For 14 films that contain strontium, the ionisation energy and electron affinity were calculated with r2SCAN, using VASP, and are collected in the table.

| crystal | crystal structure | film | ionisation energy (eV) | electron affinity (eV) |
|---|---|---|---|---|
| SrBi2O6(11-20) | P-31m | 5.6 Å | 7.422 | 6.0 |
| SrCu2O3(100) | Cmmm | 3.9 Å | 4.494 | 4.4 |
| SrGaSiH(11-20) | P3m1 | 8.3 Å | 4.024 | 3.3 |
| SrC2(110) | I4/mmm | 8.7 Å | 4.810 | 2.7 |
| SrTe(001) | – | 13 Å, Sr at the surface | 4.740 | 2.5 |
| BaSrTe2(001) | – | 13 Å, Ba at the surface | 4.192 | 2.2 |
| SrSnS2(010) | P2_1/c | 5.8 Å | 4.028 | 1.9 |
| SrS(001) | rock salt | 12.0 Å | 4.743 | 1.8 |
| Sr3CrN3(0001) | P6_3/m | 5.2 Å | 2.279 | 1.8 |
| Sr4CoCuN4(100) | C2/m | 18.6 Å | 1.893 | 1.7 |
| Sr2FeO3(010) | Immm | 7.6 Å | 2.235 | 1.7 |
| RbSrCO3F(11-20) | P-6m2 | 7.9 Å | 5.494 | 1.3 |
| SrHBr(100) | P4/nmm | 6.3 Å | 5.500 | 1.2 |
| BaSrF4(100) | P4/nmm | 6.3 Å | 6.487 | 0.5 |

Across the table, the electron affinity shows no clear dependence on the ionisation energy. A mean electron affinity of 3.4 eV is found for the 4 crystals that contain oxygen. For the others, the mean is 2.0 eV. The electron affinity is largest for SrBi2O6(11-20) and smallest for BaSrF4(100), with values of 6.0 eV and 0.5 eV respectively.